Listed: Debye temperature and elastic constant C12 of 8 crystals of two elements. All values were calculated with optB86b-vdW in VASP 6.6.1.

```json
[
  {"crystal": "SnBi", "structure": "rock salt", "elastic Debye temperature (K)": 170.8, "C12 (GPa)": 13.8},
  {"crystal": "YBi", "structure": "rock salt", "elastic Debye temperature (K)": 212.3, "C12 (GPa)": 15.0},
  {"crystal": "YSb", "structure": "rock salt", "elastic Debye temperature (K)": 267.3, "C12 (GPa)": 16.0},
  {"crystal": "YAs", "structure": "rock salt", "elastic Debye temperature (K)": 353.5, "C12 (GPa)": 22.9},
  {"crystal": "YP", "structure": "rock salt", "elastic Debye temperature (K)": 436.7, "C12 (GPa)": 26.4},
  {"crystal": "YN", "structure": "rock salt", "elastic Debye temperature (K)": 625.5, "C12 (GPa)": 80.4},
  {"crystal": "FePt3", "structure": "Cu3Au type", "elastic Debye temperature (K)": 292.3, "C12 (GPa)": 200.3},
  {"crystal": "AlIr7", "structure": "Fm-3m", "elastic Debye temperature (K)": 427.8, "C12 (GPa)": 236.6}
]
```

As a rule, the elastic constant C12 rises with the Debye temperature in this table. Against the tendency, the elastic constant C12 of YP is lower than that of FePt3 (26.4 GPa against 200.3 GPa), although YP has the higher Debye temperature (436.7 K against 292.3 K). YN and AlIr7 likewise depart from the tendency. The Debye temperature of YN is higher (625.5 K against 427.8 K), but its elastic constant C12, at 80.4 GPa, is lower than the 236.6 GPa of AlIr7. Of all entries, the Debye temperature is highest for YN, at 625.5 K, and lowest for SnBi, at 170.8 K. With only one element changing down its group, the Debye temperature decreases throughout: YN 625.5 K, YP 436.7 K, YAs 353.5 K, YSb 267.3 K, YBi 212.3 K.